Listed here are the formation energy and volume per atom of 8 crystals that contain antimony, as obtained from PBEsol calculations run in the unnamed code. One column, the mean atomic mass, comes from the formula rather than from the calculations.

```json
[
  {"crystal": "CaSbO3", "structure": "cubic perovskite", "formation energy (eV/atom)": -1.85, "volume per atom (Å³)": 14.2, "mean atomic mass (u)": 42.0},
  {"crystal": "Sr2AgSbO6", "structure": "I4/m", "formation energy (eV/atom)": -1.79, "volume per atom (Å³)": 13.3, "mean atomic mass (u)": 50.1},
  {"crystal": "NaSbSe2", "structure": "R-3m", "formation energy (eV/atom)": -0.63, "volume per atom (Å³)": 25.3, "mean atomic mass (u)": 75.7},
  {"crystal": "Ga10Sb7As2P", "structure": "Pm", "formation energy (eV/atom)": -0.15, "volume per atom (Å³)": 26.5, "mean atomic mass (u)": 86.5},
  {"crystal": "Ga4In3Sb7", "structure": "R3m", "formation energy (eV/atom)": -0.08, "volume per atom (Å³)": 31.2, "mean atomic mass (u)": 105.4},
  {"crystal": "Al2In2SbAs2P", "structure": "Cmmm", "formation energy (eV/atom)": -0.05, "volume per atom (Å³)": 21.1, "mean atomic mass (u)": 73.3},
  {"crystal": "InSb", "structure": "Pmna", "formation energy (eV/atom)": 0.07, "volume per atom (Å³)": 27.3, "mean atomic mass (u)": 118.3},
  {"crystal": "AuSi2Sb2", "structure": "C2/c", "formation energy (eV/atom)": 0.12, "volume per atom (Å³)": 22.4, "mean atomic mass (u)": 99.3}
]
```

The formation energy ranges from -1.85 eV/atom for CaSbO3 to 0.12 eV/atom for AuSi2Sb2. On the whole, a higher formation energy goes together with a higher mean atomic mass in this table. The tendency does not hold for Al2In2SbAs2P and Ga10Sb7As2P. With -0.05 eV/atom against -0.15 eV/atom, Al2In2SbAs2P has the higher formation energy, but with 73.3 u against 86.5 u, its mean atomic mass is lower. Averaged over the 3 crystals that contain indium, the formation energy is -0.02 eV/atom. The remaining crystals give a mean of -0.86 eV/atom.

Calculations of this kind do not show whether all of these crystals can be made, and some of them exist only on paper.